### Data set on crystals that contain silicon, with volume per atom and shear modulus

For 10 crystals that contain silicon, volume per atom and shear modulus were calculated with MACE-MPA-0 in MACE 0.3.16 and are given in the table.

| crystal | structure | volume per atom (Å³) | shear modulus (GPa) |
|---|---|---|---|
| ZnSiO3 | Imm2 | 9.164 | 94.46 |
| Zr2VRu3Si3 | Amm2 | 15.294 | 86.16 |
| Zr2SiN4 | Imma | 11.993 | 70.92 |
| Co7PtSiGe7 | Cm | 13.530 | 69.94 |
| Ta3NiSi4 | Pm | 14.477 | 63.41 |
| Si5Ge2C3 | Cm | 13.897 | 58.50 |
| SiGe3 | P-6m2 | 22.706 | 44.50 |
| SiGe | Pmm2 | 21.707 | 43.64 |
| Ti3PdSi4 | Pc | 14.743 | 38.31 |
| SiGe6Sn3 | R3m | 26.401 | 24.98 |

The volume per atom ranged from 9.164 Å³ for ZnSiO3 to 26.401 Å³ for SiGe6Sn3. On the whole, a higher shear modulus went with a smaller volume per atom in this table. Against this tendency, Zr2VRu3Si3 had a higher shear modulus than Si5Ge2C3 (86.16 GPa and 58.50 GPa) but a larger volume per atom (15.294 Å³ and 13.897 Å³). Averaged over the 5 crystals that contain germanium, the volume per atom was 19.648 Å³. For the rest it was 13.134 Å³.